**Crystals of space group P1: longitudinal speed of sound, volume per atom and bulk modulus**

Below are the longitudinal speed of sound, volume per atom and bulk modulus of 8 crystals of space group P1. The calculations used MACE-MPA-0+D3(BJ) as implemented in MACE 0.3.16.

| crystal | longitudinal speed of sound (km/s) | volume per atom (Å³) | bulk modulus (GPa) |
|---|---|---|---|
| Al4Ga2Sb3AsP2 | 5.26 | 24.37 | 73.6 |
| AlIn5WO12 | 5.91 | 12.11 | 164.6 |
| CaAlGa3O7 | 6.11 | 13.45 | 99.8 |
| TiVP4O14 | 5.99 | 13.09 | 55.1 |
| HfSiGe2N4O2 | 4.86 | 14.37 | 64.7 |
| Ca2Al7GaO14 | 7.44 | 12.70 | 111.4 |
| Ge2SnS5O | 3.72 | 22.83 | 29.7 |
| Na2ZnSnO4 | 5.80 | 11.62 | 100.6 |

Crystals with a larger volume per atom mostly have a lower bulk modulus. Al4Ga2Sb3AsP2 and TiVP4O14 run counter to this tendency. The volume per atom of Al4Ga2Sb3AsP2 (24.37 Å³) exceeds that of TiVP4O14 (13.09 Å³), whereas the bulk modulus of Al4Ga2Sb3AsP2 (73.6 GPa) is higher than that of TiVP4O14 (55.1 GPa). For the 4 entries that contain aluminium, the mean bulk modulus comes to 112.3 GPa. The other entries average 62.5 GPa.